In this table you will find 10 crystals that contain vanadium. I computed their density, volume per atom and formation energy with r2SCAN, running the unnamed code. The column with the mean atomic mass needs no calculation, since the formula already fixes it.

| crystal | structure | density (g/cm³) | mean atomic mass (u) | volume per atom (Å³) | formation energy (eV/atom) |
|---|---|---|---|---|---|
| TiVS4 | I4_1md | 3.4 | 38 | 18.470 | -1.13 |
| TiV3S8 | Immm | 3.5 | 38 | 17.941 | -1.01 |
| Ti3VSi2Ge2 | Pmmm | 5.6 | 49 | 14.805 | -0.41 |
| Sr2CaV2O7 | Amm2 | 5.0 | 36 | 11.979 | -3.02 |
| Hf3VN4 | Pm-3m | 11.9 | 80 | 11.197 | -1.77 |
| TiVN | P4/nmm | 5.7 | 38 | 10.977 | -1.36 |
| Hf2NbVN4 | P-1 | 10.6 | 70 | 10.899 | -1.56 |
| Nb2VCN2 | Amm2 | 7.4 | 46 | 10.306 | -0.94 |
| ScVB2O6 | R-3 | 3.7 | 21 | 9.492 | -2.95 |
| VMoN2 | P-6m2 | 7.8 | 44 | 9.305 | -0.90 |

Of the crystals in the table, Hf3VN4 has the highest density (11.9 g/cm³) and TiVS4 the lowest (3.4 g/cm³). On the whole, crystals with a higher density also have a higher mean atomic mass, though the rule is not strict. Not every pair fits. For Sr2CaV2O7 and TiVS4 the density is 5.0 g/cm³ and 3.4 g/cm³, the mean atomic mass 36 u and 38 u, so Sr2CaV2O7 has the lower mean atomic mass in spite of its higher density. Why is TiVS4 the less dense one despite its heavier atoms? Its volume per atom of 18.470 Å³ exceeds the 11.979 Å³ of Sr2CaV2O7, and that outweighs the extra mass. Here is another case that does not fit. Compared with Ti3VSi2Ge2, VMoN2 has the higher density, 7.8 g/cm³ against 5.6 g/cm³, and still its mean atomic mass is lower: 44 u as opposed to 49 u. I find Ti3VSi2Ge2 less dense than VMoN2 even though its atoms are heavier. This follows entirely from the volume per atom, which is 14.805 Å³ for Ti3VSi2Ge2 and 9.305 Å³ for VMoN2. The 5 crystals that contain nitrogen have a mean density of 8.7 g/cm³, the others one of 4.2 g/cm³.